Each row of the table is one of 11 films with (110) faces. The columns hold minimum direct gap, electron affinity and ionisation energy, and these were computed in VASP 6.6.1 with PBEsol.

| crystal | crystal structure | film | minimum direct gap (eV) | electron affinity (eV) | ionisation energy (eV) |
|---|---|---|---|---|---|
| AlAs(110) | – | 14 Å, As at the surface | 1.3 | 4.62 | 5.366 |
| HfO2(110) | I4_1/amd | 4.2 Å | 2.9 | 2.47 | 5.341 |
| CaHF(110) | half-Heusler | 5.7 Å | 4.2 | 0.86 | 4.599 |
| In2Se3(110) | Imm2 | 3.9 Å | 1.9 | 3.98 | 5.696 |
| RbI(110) | CsCl type | 15.4 Å | 3.2 | 1.78 | 4.966 |
| ScN(110) | – | 10 Å, Sc at the surface | 0.7 | 3.05 | 3.378 |
| HfSnS4(110) | – | 8 Å, S at the surface | 0.9 | 5.29 | 6.185 |
| BN(110) | zinc blende | 8.9 Å | 2.6 | 4.48 | 6.681 |
| CdGeAs2(110) | – | 8 Å, As at the surface | 0.8 | 4.43 | 4.982 |
| ScPO4(110) | I4_1/amd | 4.7 Å | 4.2 | 3.66 | 7.861 |
| CsCl(110) | CsCl type | 8.6 Å | 4.4 | 1.04 | 5.413 |

The largest minimum direct gap in this set belongs to CsCl(110), and the smallest minimum direct gap belongs to ScN(110). Their values are 4.4 eV and 0.7 eV. Compare the columns for electron affinity and minimum direct gap. Where the electron affinity is larger, the minimum direct gap is mostly smaller. BN(110) and ScN(110) go against this tendency. BN(110) has the larger electron affinity of the two (4.48 eV and 3.05 eV), but its minimum direct gap of 2.6 eV is larger than that of ScN(110), which is 0.7 eV. BN(110) has an electron affinity of 4.48 eV and CdGeAs2(110) one of 4.43 eV, so the two are nearly equal in this respect. Their minimum direct gap tells a different story: 2.6 eV for BN(110), 0.8 eV for CdGeAs2(110).